Shortest interatomic distances: results for crystals that contain niobium

This table holds shortest interatomic distances for 9 crystals that contain niobium. The calculations used PBEsol as implemented in the unnamed plane-wave code. Mean atomic masses come from the formulas, not from the calculations.

| crystal | mean atomic mass (u) | shortest distance (Å) |
|---|---|---|
| LiNbO3 (R3c) | 29.57 | 1.882 |
| Nb4AlC3 (P6_3/mmc) | 54.33 | 2.149 |
| NbRu (P2/m) | 96.99 | 2.673 |
| NbGa3 (I4/mmm) | 75.52 | 2.668 |
| NbC (rock salt) | 52.46 | 2.225 |
| CsNbN2 (Fd-3m) | 63.46 | 1.918 |
| LaNbN3 (R3c) | 54.77 | 2.007 |
| Nb2AsC (P6_3/mmc) | 68.19 | 2.212 |
| KNbO3 (P4mm) | 36.00 | 1.860 |

The shortest interatomic distance is largest for NbRu, with 2.673 Å, and smallest for KNbO3, with 1.860 Å. Crystals with a larger shortest interatomic distance mostly have a higher mean atomic mass as well. NbC is an exception. Its shortest interatomic distance is larger than that of CsNbN2 (2.225 Å against 1.918 Å), but its mean atomic mass is lower (52.46 u against 63.46 u).